This table contains 9 crystals that contain nitrogen. Their volume per atom, density and Young's modulus were not taken from experiment but calculated with LDA in SIESTA.

```
crystal   structure  volume per atom (Å³)  density (g/cm³)  Young's modulus (GPa)
AlBN2          P3m1                  8.02             3.40                    400
LiZnN         P-43m                  9.67             4.94                    208
MgSiN2         P3m1                 10.69             3.12                    215
Nb4C3N        Pm-3m                 10.77             8.13                    524
MgGeN2         P3m1                 11.90             4.36                    182
GaInN2         P3m1                 13.16             6.70                    185
HfN        wurtzite                 14.07            11.36                    107
Ca2MgAsN     P4/mmm                 18.36             3.50                    154
In3AsN2       I-4m2                 18.90             6.55                     80
```

A tendency is seen for the volume per atom to be smaller where the Young's modulus is higher. Against this tendency, the volume per atom of Nb4C3N (10.77 Å³) is larger than that of LiZnN (9.67 Å³), even though the Young's modulus of Nb4C3N (524 GPa) is higher than that of LiZnN (208 GPa). Densities from LDA are usually slightly too high, because the volumes obtained with it are usually slightly smaller than measured.